Calculated volume per atom and maximum atomic spin moment, crystals that contain oxygen

For 10 crystals that contain oxygen I ran PBE+U calculations in VASP. The table gives the resulting volume per atom and maximum atomic spin moment. Unlike the other columns, the mean atomic mass needs no calculation. The formula gives it.

```
crystal              volume per atom (Å³)  max. spin moment of an atom (μB)  mean atomic mass (u)
Na2FeS2O8 (C2/c)                     12.8                              3.78                    23
Li2Mn9O19 (C2/m)                     11.0                              3.43                    27
SrCo2Si2O7 (Pmn2_1)                  13.7                              2.69                    31
Sr2MnOF6 (Cc)                        13.6                              2.99                    36
Nb2Fe2Cu2O9 (P-3c1)                  11.4                              4.22                    38
Mn7Cd4CoO16 (P-4m2)                  12.2                              4.36                    41
RbVInO4 (Imm2)                       21.0                              0.94                    45
KMnW2O8 (P-1)                        18.0                              3.83                    49
Cr2Tl2As2O7 (P1)                     20.5                              2.99                    60
Cs2Ta4Fe2O13 (C2/m)                  15.3                              3.75                    62
```

RbVInO4 has the largest volume per atom in the table, 21.0 Å³. Li2Mn9O19 has the smallest, 11.0 Å³. A higher mean atomic mass tends to go with a larger volume per atom, though not in every case. Compare Mn7Cd4CoO16 and SrCo2Si2O7. The mean atomic mass of Mn7Cd4CoO16 is higher (41 u against 31 u), but its volume per atom, 12.2 Å³, is smaller than that of SrCo2Si2O7, 13.7 Å³.